## Computed band gap and volume per atom for crystals that contain oxygen

For 11 crystals that contain oxygen I have computed the band gap and volume per atom with r2SCAN, using VASP 6.6.1. The results are collected in the table below.

\begin{tabular}{lrr}
\hline
crystal & band gap (eV) & volume per atom (Å³) \\
\hline
CsK3P2O6F2 (Pmn2\_1) & 5.12 & 17.682 \\
LaB2ClO4 (P-1) & 5.09 & 13.530 \\
KYZr2O6 (Amm2) & 4.20 & 14.132 \\
CaZrO3 (cubic perovskite) & 3.88 & 13.932 \\
ZrHf2TiO8 (I-4) & 3.83 & 10.873 \\
Ca2OF2 (Cmmm) & 3.43 & 14.362 \\
LaY5Nb2O14 (C2/m) & 3.39 & 13.343 \\
Si2GeSnO8 (Cmm2) & 3.29 & 9.201 \\
AlO (I4/mmm) & 3.00 & 12.728 \\
NaSn2BiO6 (P4/mmm) & 2.61 & 13.119 \\
NaGaO2 (P6\_3/mmc) & 1.67 & 12.285 \\
\hline
\end{tabular}

No crystal in the table exceeds CsK3P2O6F2 in volume per atom (17.682 Å³), and none falls below Si2GeSnO8 (9.201 Å³). By and large, volume per atom and band gap move in the same direction in this table.

Consider Ca2OF2 and LaB2ClO4. The volume per atom is 14.362 Å³ for Ca2OF2 and 13.530 Å³ for LaB2ClO4, so Ca2OF2 has the larger volume per atom. Its band gap, however, is smaller: 3.43 eV, as against 5.09 eV. A further exception concerns NaSn2BiO6 and ZrHf2TiO8: NaSn2BiO6 has the larger volume per atom (13.119 Å³ against 10.873 Å³), yet its band gap of 2.61 eV is smaller than the 3.83 eV of ZrHf2TiO8. LaB2ClO4 and LaY5Nb2O14 have nearly the same volume per atom, 13.530 Å³ and 13.343 Å³, but clearly different band gaps: 5.09 eV and 3.39 eV.